Table of band gap and lattice parameter a for crystals of space group Pa-3 that contain hydrogen

Calculations with LAK, performed in VASP 6.6.1, provide the band gap and lattice parameter a of the 6 crystals of space group Pa-3 that contain hydrogen shown below. No calculation is involved in the mean atomic mass, which is obtained from the formula of each crystal.

| crystal | band gap (eV) | mean atomic mass (u) | a (Å) |
|---|---|---|---|
| TlHO2 | 0.000 | 59.35 | 5.59 |
| InHO2 | 2.455 | 36.96 | 5.37 |
| MgH2 | 3.468 | 8.77 | 4.79 |
| ScHO2 | 4.666 | 19.49 | 5.24 |
| LuHO2 | 5.345 | 51.99 | 5.49 |
| AlHO2 | 6.659 | 15.00 | 4.77 |

At 5.59 Å, TlHO2 has the largest lattice parameter a in the table, and AlHO2, at 4.77 Å, has the smallest. A higher mean atomic mass tends to go with a larger lattice parameter a, although the relation is not strict. The tendency does not hold for AlHO2 and MgH2: AlHO2 has the higher mean atomic mass of the two, 15.00 u against 8.77 u, but its lattice parameter a, 4.77 Å, is smaller than that of MgH2, 4.79 Å.